## Calculated lattice parameter a and density of crystals of space group Fm-3m that contain oxygen

The table below lists the lattice parameter a and density of 14 crystals of space group Fm-3m that contain oxygen, calculated with MACE-MPA-0 in MACE.

```
crystal     a (Å)  density (g/cm³)
LaYAl2O6   7.5382              5.9
Ba2ScBiO6  8.4876              6.8
Ba2LaNbO6  8.7756              5.9
SrGe2PbO6  7.7797              7.6
Mg2TaAlO6  7.6354              5.3
Ba2ZnSO6   7.9409              6.2
Ba2NbFeO6  8.2216              6.2
La2ScGaO6  7.9694              6.4
Sr2TiGeO6  7.7770              5.5
ScTaGe2O6  8.0948              5.8
BaSrRu2O6  8.0465              6.7
Sr2TiRuO6  7.9360              5.6
Cd2SiSnO6  7.6230              7.0
ScTaSn2O6  8.1727              6.8
```

The density ranges from 5.3 g/cm³ for Mg2TaAlO6 to 7.6 g/cm³ for SrGe2PbO6. There is no obvious connection between the density and the lattice parameter a of these crystals.